Calculated volume per atom, shear modulus and elastic constant C12 for crystals of space group P4/mmm that contain oxygen

The table gives volume per atom, shear modulus and elastic constant C12 for 10 crystals of space group P4/mmm that contain oxygen, calculated with MACE-MPA-0 in MACE.

| crystal | volume per atom (Å³) | shear modulus (GPa) | C12 (GPa) |
|---|---|---|---|
| NdGdV2O6 | 12.11 | 45.1 | 141.27 |
| La2ScAlO6 | 12.29 | 102.6 | 120.37 |
| Sr2TiBiO6 | 14.44 | 71.8 | 57.36 |
| BaTiAl2O6 | 10.65 | 81.1 | 154.04 |
| KRu2BiO6 | 12.63 | 57.0 | 102.77 |
| Ba2FeSnO6 | 13.90 | 68.7 | 76.02 |
| HfRuPb2O6 | 13.68 | 70.0 | 141.55 |
| BaHf2PbO6 | 14.63 | 90.0 | 101.68 |
| CaTa3Pb2O9 | 13.42 | 64.9 | 114.14 |
| Re2MoO9 | 13.84 | 111.3 | 39.38 |

As a rule, though not in every case, the crystals with a higher elastic constant C12 have a smaller volume per atom. An exception is BaHf2PbO6. Its elastic constant C12, 101.68 GPa, is higher than that of Re2MoO9, 39.38 GPa, but its volume per atom, 14.63 Å³, is larger than the 13.84 Å³ of Re2MoO9. The tendency likewise fails for HfRuPb2O6 against La2ScAlO6: a higher elastic constant C12 (141.55 GPa against 120.37 GPa) goes with a larger volume per atom (13.68 Å³ against 12.29 Å³). Elastic constant C12 ranges from 39.38 GPa for Re2MoO9 to 154.04 GPa for BaTiAl2O6.